## Results for mean nearest-neighbour distance and surface energy of films that contain cadmium

Below, 11 films that contain cadmium are listed together with their mean nearest-neighbour distance and surface energy, which were obtained from PET-OMAD-S calculations in UPET 0.3.1.

| crystal | crystal structure | film | mean nearest-neighbour distance (Å) | surface energy (J/m²) |
|---|---|---|---|---|
| CdS(11-20) | NiAs type | 3.8 Å | 2.61 | 0.201 |
| CdTe(10-10) | wurtzite | 11.9 Å | 2.77 | 0.228 |
| Mg2CdHgTe4(11-20) | P3m1 | 9.2 Å | 2.75 | 0.243 |
| CdHgSeS(11-20) | R3m | 8.6 Å | 2.51 | 0.264 |
| Cd5Te4S(11-20) | R3m | 6.7 Å | 2.68 | 0.265 |
| BeCd4Te3Se2(010) | Cm | 8.7 Å | 2.52 | 0.276 |
| CdSe(001) | rock salt | 14.3 Å | 2.77 | 0.300 |
| Cd2SeS(11-20) | P3m1 | 6.3 Å | 2.50 | 0.354 |
| CsCd4P3(11-20) | R-3m | 6.5 Å | 2.68 | 0.489 |
| Cd3SeS2(11-20) | P-3m1 | 5.8 Å | 2.67 | 0.755 |
| CaZnCd(010) | Ima2 | 8.0 Å | 2.78 | 0.812 |

Across these crystals, the surface energy gives no clear indication of the mean nearest-neighbour distance.